### Calculated defect formation energy and maximum shift of a host atom for point defects in crystals that contain sulfur

The defect formation energy and maximum shift of a host atom shown here were calculated for 15 point defects in crystals that contain sulfur with MACE at the MACE-MPA-0 level.

| crystal | crystal structure | defect | defect formation energy (eV) | max. shift of a host atom (Å) |
|---|---|---|---|---|
| CsLuS2 | P6_3/mmc | S vacancy, cell of 31 atoms | 4.151 | 0.1 |
| Al2CdS4 | spinel | Cd vacancy, cell of 27 atoms | 2.720 | 0.1 |
| HfSO | P2_13 | Hf vacancy, cell of 23 atoms | 8.798 | 0.2 |
| TiSn3S8 | R-3m | S vacancy (next to 2 Sn and 1 Ti), cell of 23 atoms | 1.094 | 0.4 |
| MgSO4 | Cmcm | Mg-on-S antisite, cell of 36 atoms | 7.271 | 0.5 |
| ZnAl2S4 | spinel | Al vacancy, cell of 27 atoms | 6.063 | 0.1 |
| Cd4SeS3 | P3m1 | Cd vacancy (site 3 of 4), cell of 31 atoms | 2.688 | 0.2 |
| Sc4Se3S3 | – | Sc vacancy (site 1 of 2), sheet, cell of 19 atoms | 4.789 | 0.8 |
| GaS | – | S vacancy, sheet, cell of 35 atoms | 1.252 | 0.4 |
| MgZn3S4 | P3m1 | Mg vacancy, cell of 31 atoms | 5.006 | 0.1 |
| Mg3Cd3Te2SeS3 | P31m | Te-on-S antisite, cell of 36 atoms | 0.513 | 0.3 |
| LiAlS2 | P3m1 | S-on-Li antisite, cell of 36 atoms | 4.058 | 0.2 |
| ZnCdSeS | P3m1 | Zn vacancy, −1.5% biaxial strain in the (0001) plane, cell of 35 atoms | 2.012 | 0.2 |
| NdS | rock salt | Nd vacancy, cell of 31 atoms | -2.321 | 0.0 |
| CsRbGa2S4 | C2 | Rb-on-Cs antisite, cell of 32 atoms | 0.156 | 0.1 |

The highest defect formation energy belongs to the Hf vacancy in HfSO with 8.798 eV, the lowest defect formation energy to the Nd vacancy in NdS with -2.321 eV. Maximum shift of a host atom and defect formation energy do not appear to be linked in any clear way here. The energies refer to neutral defects and to atoms taken from or returned to the pure elements.